This page gives calculated shear modulus and volume per atom for 20 crystals of space group C2/m that contain nitrogen. The calculations were done in UPET at the PET-MAD-S 1.6+D3(BJ) level.

```
crystal     shear modulus (GPa)  volume per atom (Å³)
ScInN2                   125.23                  11.8
Y6AlInN8                  99.84                  13.4
Sr2NbInN4                 92.92                  13.9
Sc5In2N7                 136.66                  11.5
Y2ScInN4                 109.05                  13.1
Sc5AlN6                  170.57                  10.7
Sc2Al2GaN5               171.74                   9.6
Y2Sc2InN5                119.43                  12.8
ScBiN2                    99.67                  13.8
YScN2                    138.23                  12.9
YSc2InN4                 123.45                  12.4
Sc5InN6                  151.17                  11.4
Sr2TaInN4                 97.90                  13.9
Y6AlGaN8                  88.42                  13.0
Sc4GaN5                  148.70                  10.8
YSc5N6                   160.63                  11.7
Y2Sc5N7                  151.06                  12.1
Sr2InSbN4                 77.72                  14.3
YSc2Al2N5                140.05                  10.7
Sc4InN5                  145.81                  11.4
```

The volume per atom ranges from 9.6 Å³ for Sc2Al2GaN5 up to 14.3 Å³ for Sr2InSbN4. On the whole, the volume per atom and the shear modulus move in opposite directions: a larger volume per atom tends to come with a lower shear modulus. The trend breaks for YSc5N6 and YSc2Al2N5. YSc5N6 has a volume per atom of 11.7 Å³ and YSc2Al2N5 one of 10.7 Å³, yet the shear modulus is 160.63 GPa for YSc5N6 and 140.05 GPa for YSc2Al2N5, so higher for YSc5N6. ScBiN2 and Y6AlGaN8 are a further case. With a volume per atom of 13.8 Å³ against 13.0 Å³, ScBiN2 has the larger volume per atom, and still its shear modulus is higher: 99.67 GPa for ScBiN2, 88.42 GPa for Y6AlGaN8. Averaged over the 3 crystals that contain strontium, the volume per atom is 14.0 Å³. For the rest it is 11.9 Å³. A word of caution: some of these crystals exist only on paper, and calculations of this kind can't tell us which ones can be made.